# Single layers, computed ionisation energy and minimum direct gap

For 9 single layers, ionisation energy and minimum direct gap were calculated with PBE0@PBE, using GPAW 26.7.0. The results are tabulated below. All structures were relaxed with PBE before these calculations.

\begin{tabular}{lrr}
\hline
crystal & ionisation energy (eV) & minimum direct gap (eV) \\
\hline
Hf3Se2S4 & 6.8 & 2.7 \\
AgBP2S6 & 6.8 & 3.0 \\
GaInTe2 & 6.1 & 2.7 \\
Bi2S3 & 7.2 & 2.7 \\
TlTeCl & 7.4 & 2.3 \\
MgPbO2 & 5.6 & 4.2 \\
GaSe & 6.7 & 3.4 \\
CdBr2 & 8.5 & 5.1 \\
BiSb5Te9 & 5.6 & 1.7 \\
\hline
\end{tabular}

Of all entries, CdBr2 shows the largest minimum direct gap (5.1 eV) and BiSb5Te9 the smallest (1.7 eV). The table gives no clear connection between ionisation energy and minimum direct gap. Mean minimum direct gap: 2.2 eV for the 3 crystals that contain tellurium, 3.5 eV for the rest.